Values of band gap, formation energy and mean nearest-neighbour distance for 12 crystals that contain magnesium are given below. They were computed with SIESTA using PBE. The column for mean atomic mass is computed from the formula alone. PBE band gaps are typically below measured values.

```
crystal     structure  band gap (eV)  mean atomic mass (u)  formation energy (eV/atom)  mean nearest-neighbour distance (Å)
MgCd2HgTe4         Cm           0.78                120.01                     -0.4497                                 2.84
Mg3Bi2          P-3m1           0.00                 98.17                     -0.2073                                 3.02
Mg2AlTl         F-43m           0.00                 69.99                      0.1318                                 3.12
Mg4CuAs3        P-6m2           0.00                 48.19                     -0.2120                                 2.69
Mg10InPb        P-62m           0.00                 47.09                     -0.0344                                 3.17
MgVPBr         P4/mmm           0.00                 46.53                     -0.3855                                 2.65
Mg2HfGeO6          Cm           2.48                 39.57                     -2.5012                                 1.96
MgCuNF           P3m1           0.00                 30.21                     -0.7451                                 1.90
Ca2MgMoO6        I4/m           2.28                 29.64                     -2.7086                                 2.04
Mg5CdO6            Cm           2.10                 27.49                     -2.4631                                 2.01
MgCr2O4      I4_1/amd           1.49                 27.47                     -2.3022                                 2.00
LiMg7           P-6m2           0.00                 22.13                     -0.0186                                 3.13
```

A larger mean nearest-neighbour distance mostly goes with a higher formation energy. One exception: mean nearest-neighbour distance is 2.04 Å for Ca2MgMoO6 and 1.90 Å for MgCuNF, while formation energy is -2.7086 eV/atom for Ca2MgMoO6 and -0.7451 eV/atom for MgCuNF, so the formation energy of Ca2MgMoO6 is lower despite its larger mean nearest-neighbour distance. Mean nearest-neighbour distance: maximum 3.17 Å for Mg10InPb, minimum 1.90 Å for MgCuNF.